Computed band gaps of crystals that contain yttrium

Listed below are the band gaps of 9 crystals that contain yttrium. The values were calculated with the unnamed plane-wave code at the r2SCAN level. All calculations were carried out on structures previously relaxed with PBE+D3(BJ). Mean atomic masses were obtained from the formulae rather than from the calculations.

| crystal | structure | mean atomic mass (u) | band gap (eV) |
|---|---|---|---|
| LuYCl6 | C2 | 60 | 5.137 |
| YCl3 | C2/m | 49 | 5.080 |
| YCuCl4 | P2/m | 49 | 1.451 |
| YPbPI2 | P-6m2 | 116 | 0.785 |
| KYI2F2 | R3m | 70 | 0.612 |
| YAuS2 | P3m1 | 87 | 0.230 |
| YTaTe2Se2 | P-6m2 | 114 | 0.000 |
| YNbTe2Se2 | P-6m2 | 99 | 0.000 |
| YVTe2Se2 | P-6m2 | 92 | 0.000 |

As a general tendency, crystals whose mean atomic mass is higher have a smaller band gap. An exception is provided by YPbPI2 and YVTe2Se2: YPbPI2 has the higher mean atomic mass (116 u against 92 u), yet its band gap is larger (0.785 eV against 0.000 eV). A mean band gap of 3.889 eV is found for the 3 crystals that contain chlorine, and of 0.271 eV for the others. No conclusion on whether each of these crystals can be made is drawn from these calculations. Some of them exist only as models.